For 15 films that contain silicon, the surface energy and mean nearest-neighbour distance were calculated with MACE-MPA-0 using MACE 0.3.16, and the results are collected in the table below.

| crystal | crystal structure | film | surface energy (J/m²) | mean nearest-neighbour distance (Å) |
|---|---|---|---|---|
| ThHfSi2O8(100) | I-4m2 | 10.3 Å | 0.71 | 1.7423 |
| ThSiO4(110) | I4_1/amd | 12.6 Å | 1.11 | 1.7742 |
| TaSiC2(10-10) | P6_3mc | 5.6 Å | 1.49 | 1.8852 |
| Si9C(100) | Imm2 | 3.7 Å | 0.97 | 2.0966 |
| NiMoSi(110) | half-Heusler | 4.0 Å | 1.70 | 2.2854 |
| Ni2Si(100) | Pnma | 10.0 Å | 1.90 | 2.3188 |
| TiTaCo2Si2(100) | Pmn2_1 | 3.6 Å | 2.44 | 2.3584 |
| Ti2NiPtSi2(010) | P2_1/m | 7.4 Å | 2.29 | 2.4075 |
| TiCoSi(10-10) | P-62m | 15.5 Å | 2.71 | 2.4092 |
| PdPtSi2(010) | Pmc2_1 | 18.3 Å | 1.75 | 2.4224 |
| Pd2SiGe(100) | Pmn2_1 | 6.9 Å | 1.18 | 2.4469 |
| WMoSi4(100) | C2/m | 15.7 Å | 2.22 | 2.5788 |
| MoSiSn(0001) | P3_212 | 7.0 Å | 0.91 | 2.6284 |
| CaAlSi(11-20) | P-6m2 | 16.8 Å | 0.96 | 2.6858 |
| BaSi2(10-11) | P6/mmm | 14.5 Å | 0.39 | 2.7134 |

Knowing the surface energy of a crystal in this table tells us little about its mean nearest-neighbour distance. The largest mean nearest-neighbour distance here is that of BaSi2(10-11), 2.7134 Å, and the smallest is found for ThHfSi2O8(100), 1.7423 Å.